For 15 crystals of space group P6_3mc we calculated the minimum direct gap and mean nearest-neighbour distance with optB88-vdW, using CP2K 2026.2. The results are collected in the table below.

```
crystal  minimum direct gap (eV)  mean nearest-neighbour distance (Å)
MoTeS                        1.3                               2.5520
HfS2                         1.9                               2.5489
Al2SeS                       2.2                               2.4024
VAlC2                        0.9                               1.9150
WSe2                         1.5                               2.5576
TaAlC2                       1.2                               2.0258
GaInSe2                      0.2                               2.6076
MoTeSe                       1.1                               2.6475
SnC                          1.2                               2.2164
CdS                          0.9                               2.5800
GaInS2                       0.7                               2.4692
SnS2                         1.1                               2.6280
WTeS                         1.4                               2.5520
WTeSe                        1.2                               2.6401
NbAlC2                       0.5                               2.0322
```

Of the crystals listed, Al2SeS has the largest minimum direct gap (2.2 eV) and GaInSe2 has the smallest minimum direct gap (0.2 eV). The mean nearest-neighbour distance and the minimum direct gap of these crystals do not follow each other in any clear way.